Using PBE within VASP 6.6.1, we calculated the work function, surface energy and maximum atomic spin moment of 9 films that contain gadolinium. The results are collected in the table.

```
crystal         crystal structure   film  work function (eV)  surface energy (J/m²)  max. spin moment of an atom (μB)
GdFe2Sb2(101)              I4/mmm  3.8 Å                 4.3                    0.8                              6.70
GdPd2P2(100)               I4/mmm  4.1 Å                 4.0                    1.1                              6.72
GdCuAs2(100)               P4/nmm  3.9 Å                 4.3                    0.9                              6.72
GdTl3(111)             Cu3Au type  5.5 Å                 3.4                    0.5                              6.73
GdO(110)              zinc blende  5.7 Å                 2.8                    0.5                              6.75
GdPdRuSi2(100)              I-4m2  4.1 Å                 4.1                    1.7                              6.76
GdInN2(11-20)                R-3m  7.0 Å                 3.6                    1.5                              6.76
GdN(001)                rock salt  5.0 Å                 2.4                    0.8                              6.79
GdZn(110)               CsCl type  5.1 Å                 3.3                    1.0                              6.94
```

The maximum atomic spin moment ranges from 6.70 μB for GdFe2Sb2(101) to 6.94 μB for GdZn(110). In general, the work function is smaller where the maximum atomic spin moment is larger, although the relation is not strict. This tendency is not without exceptions. Although GdPdRuSi2(100) has the larger maximum atomic spin moment (6.76 μB against 6.73 μB for GdTl3(111)), its work function of 4.1 eV is larger than that of GdTl3(111), 3.4 eV.